Density and volume per atom of crystals of three elements

We use MACE 0.3.16 with MACE-MPA-0 to calculate the density and volume per atom of 10 crystals of three elements. The table shows the results.

```
crystal,structure,density (g/cm³),volume per atom (Å³)
Zn3Pt3Sn2,Pmm2,12.32,17.17
Hf2InC,R3m,11.33,17.73
LuSc2N3,P-3m1,6.99,12.15
Zr3HfSe8,Cmmm,6.44,23.28
Zr3SnO8,I-42m,6.09,11.83
SrMn2As2,P-3m1,5.35,21.56
BaSr5O6,P-62m,5.09,18.24
NbInO4,C2/m,5.05,14.88
MgCu2O3,P3m1,4.66,11.85
LiAlS2,R3m,2.03,20.08
```

At 12.32 g/cm³, the density of Zn3Pt3Sn2 is the highest density in the table. The lowest density belongs to LiAlS2, with 2.03 g/cm³. Sorting the crystals by volume per atom does not bring the density into any clear order. A crystal's density equals its mean atomic mass over its volume per atom. The factor 1.6605 converts u per Å³ into g/cm³.